For 13 crystals that contain selenium, the table gives the density and volume per atom obtained from PBE calculations in VASP. From the formula alone follows the mean atomic mass, which is therefore not a calculated quantity.

| crystal | structure | density (g/cm³) | mean atomic mass (u) | volume per atom (Å³) |
|---|---|---|---|---|
| Sn3SbSe | Pm-3m | 5.00 | 111.4 | 36.99 |
| CdHg2Se3 | P3m1 | 6.80 | 125.1 | 30.54 |
| YAlSe3 | P4/mmm | 4.18 | 70.6 | 28.02 |
| YSe3 | I4/mmm | 5.62 | 81.5 | 24.09 |
| Zn4SeO3 | P3m1 | 5.45 | 48.6 | 14.80 |
| As2Se | CdI2 type | 5.96 | 76.3 | 21.26 |
| W2Se | antifluorite | 14.06 | 148.9 | 17.58 |
| Ge4Se3 | P-43m | 5.13 | 75.3 | 24.40 |
| PrGaSe2 | P6_3/mmc | 5.36 | 92.1 | 28.54 |
| Zr3SnSe | P4mm | 6.09 | 94.3 | 25.69 |
| La2BeSe4 | R3m | 3.17 | 86.1 | 45.07 |
| Sb2Se3 | Fd-3m | 3.91 | 96.1 | 40.83 |
| Pt2Se3 | P-3m1 | 9.70 | 125.4 | 21.48 |

Among these crystals, La2BeSe4 has the largest volume per atom, at 45.07 Å³, while Zn4SeO3 has the smallest, at 14.80 Å³. Where the volume per atom is larger, the density is usually lower.

With a volume per atom of 30.54 Å³, CdHg2Se3 exceeds Zn4SeO3 (14.80 Å³) in this respect, yet the density of CdHg2Se3, 6.80 g/cm³, is higher than that of Zn4SeO3, 5.45 g/cm³. Heavier atoms explain the result. With a mean atomic mass of 125.1 u against 48.6 u for Zn4SeO3, CdHg2Se3 is denser even though each atom takes up more room.